**Lattice parameter c and density of crystals of space group Pmmn that contain selenium**

The lattice parameter c and density of 6 crystals of space group Pmmn that contain selenium fill the table below. None of these numbers is measured. VASP computes them all with PBE+D3(BJ).

```
crystal   c (Å)  density (g/cm³)
Ta2Se5   6.0510              5.8
NbMoSe4  5.8100              6.9
TaMoSe4  5.8211              8.0
NbWSe4   5.8008              8.0
WMoSe4   5.6826              8.3
TaWSe4   5.8078              9.2
```

Where the lattice parameter c is larger, the density tends to be lower. The trend does not hold for TaMoSe4 and NbMoSe4. The lattice parameter c of TaMoSe4 (5.8211 Å) exceeds that of NbMoSe4 (5.8100 Å), while the density of TaMoSe4 (8.0 g/cm³) is higher than the 6.9 g/cm³ of NbMoSe4. Ta2Se5 has the largest lattice parameter c in the table, 6.0510 Å, while WMoSe4 has the smallest, 5.6826 Å. Compare NbMoSe4 and TaWSe4: almost equal in lattice parameter c (5.8100 Å and 5.8078 Å), they part ways in density (6.9 g/cm³ and 9.2 g/cm³). The 3 crystals that contain tungsten have a mean lattice parameter c of 5.7637 Å, while the others average 5.8940 Å.